Calculated band gap and effective electron mass of crystals that contain selenium

Below, the band gap and effective electron mass are listed for 9 crystals that contain selenium. These values were obtained from calculations with MS2 in VASP 6.6.1. Before these calculations, the structures were relaxed with PBEsol. No calculation was needed for the mean atomic mass, since it follows from the formula.

```
crystal,structure,band gap (eV),electron mass (mₑ),mean atomic mass (u)
As2Se5,Fdd2,1.8,0.63,78
Na6Se2ClO8F,Fm-3m,4.4,0.54,27
Mg4TeSeS2,R3m,1.9,0.26,46
CdPbSe2,Cm,0.7,0.21,119
MgAg2SiSe4,I-4,1.5,0.16,73
Pb2SeS,Fd-3m,0.3,0.13,131
LiIn2CuSe4,I-4,0.8,0.12,77
Na2Ag2TeSe,P4mm,0.4,0.09,78
Na2Ag2TeSe,P4/nmm,0.4,0.09,78
```

- Averaged over the 3 crystals that contain silver, the effective electron mass comes to 0.11 mₑ. The other crystals give a mean of 0.32 mₑ.
- Where the effective electron mass is larger, the band gap is mostly larger too.
- Against this tendency, Pb2SeS has a larger effective electron mass than Na2Ag2TeSe (P4mm) (0.13 mₑ against 0.09 mₑ) and still a smaller band gap (0.3 eV against 0.4 eV).

Calculations of this kind do not show whether all of these crystals can be made, and some of them exist only on paper.